Point defects in crystals that contain oxygen: density of states near the Fermi level and maximum atomic spin moment

The table below lists the density of states near the Fermi level and maximum atomic spin moment of 6 point defects in crystals that contain oxygen, all calculated with AM05 in SIESTA. Before these calculations, the structures were relaxed with a different method, PBEsol.

\begin{tabular}{lrrrr}
\hline
crystal & crystal structure & defect & DOS within 0.4 eV of the Fermi level (states/eV per atom) & max. spin moment of an atom (μB) \\
\hline
V2O3 & R-3c & F-doped, cell of 40 atoms & 0.567 & 1.2 \\
VO2 & P4\_2/mnm & V vacancy, cell of 23 atoms & 0.393 & 0.2 \\
ScMnAsO & P4/nmm & Hf-doped, cell of 32 atoms & 0.373 & 1.6 \\
Al2NiO4 & spinel & Li-doped, cell of 28 atoms & 0.301 & 1.7 \\
KLaTaFeO6 & P4mm & O vacancy (site 4 of 4), cell of 29 atoms & 0.275 & 3.5 \\
Mg6ZnCrO8 & P4/mmm & Li interstitial, cell of 33 atoms & 0.089 & 3.4 \\
\hline
\end{tabular}

The largest maximum atomic spin moment in the table is that of the O vacancy in KLaTaFeO6, at 3.5 μB. At the other end stands the V vacancy in VO2, with 0.2 μB. Here the maximum atomic spin moment and the density of states near the Fermi level tend to move in opposite directions. Not every pair follows this. Although F-doped V2O3 has a larger maximum atomic spin moment than the V vacancy in VO2 (1.2 μB against 0.2 μB), its density of states near the Fermi level is higher (0.567 states/eV per atom against 0.393 states/eV per atom).